Table of mean nearest-neighbour distance, density of states near the Fermi level and band gap for films that contain indium

This table covers 7 films that contain indium. Their mean nearest-neighbour distance, density of states near the Fermi level and band gap were obtained from calculations with r2SCAN in the unnamed plane-wave code.

```
crystal           crystal structure                    film  mean nearest-neighbour distance (Å)  DOS within 0.2 eV of the Fermi level (states/eV per atom)  band gap (eV)
Ga2InTe3(001)                     –  9 Å, Ga at the surface                               2.8688                                                      0.432            0.0
La3InCu6Pd2(110)                  –  7 Å, Pd at the surface                               2.7124                                                      0.453            0.0
AlIn6(100)                     C2/m                  11.7 Å                               3.0753                                                      0.432            0.0
InBSbN(11-20)                   R3m                   9.0 Å                               1.8390                                                      0.264            0.0
ScIn3C3(11-20)                P-6m2                   7.6 Å                               2.0814                                                      0.336            0.0
Th4AlIn(101)                      –  9 Å, In at the surface                               3.0942                                                      1.069            0.0
Al4In2Cu3(100)                    –  9 Å, In at the surface                               2.5267                                                      0.453            0.0
```

On the whole, the density of states near the Fermi level increases with the mean nearest-neighbour distance, though the trend admits exceptions. Take Ga2InTe3(001) and Al4In2Cu3(100). The mean nearest-neighbour distance of Ga2InTe3(001) is larger, 2.8688 Å against 2.5267 Å, but its density of states near the Fermi level, 0.432 states/eV per atom, is lower than that of Al4In2Cu3(100), 0.453 states/eV per atom. AlIn6(100) is a further exception when compared with La3InCu6Pd2(110). Its mean nearest-neighbour distance is larger, 3.0753 Å versus 2.7124 Å, but its density of states near the Fermi level is lower, 0.432 states/eV per atom versus 0.453 states/eV per atom. Of all entries, the largest mean nearest-neighbour distance belongs to Th4AlIn(101) (3.0942 Å) and the smallest mean nearest-neighbour distance to InBSbN(11-20) (1.8390 Å). Although their mean nearest-neighbour distance is almost equal (3.0753 Å for AlIn6(100), 3.0942 Å for Th4AlIn(101)), the two crystals differ markedly in density of states near the Fermi level, with 0.432 states/eV per atom and 1.069 states/eV per atom.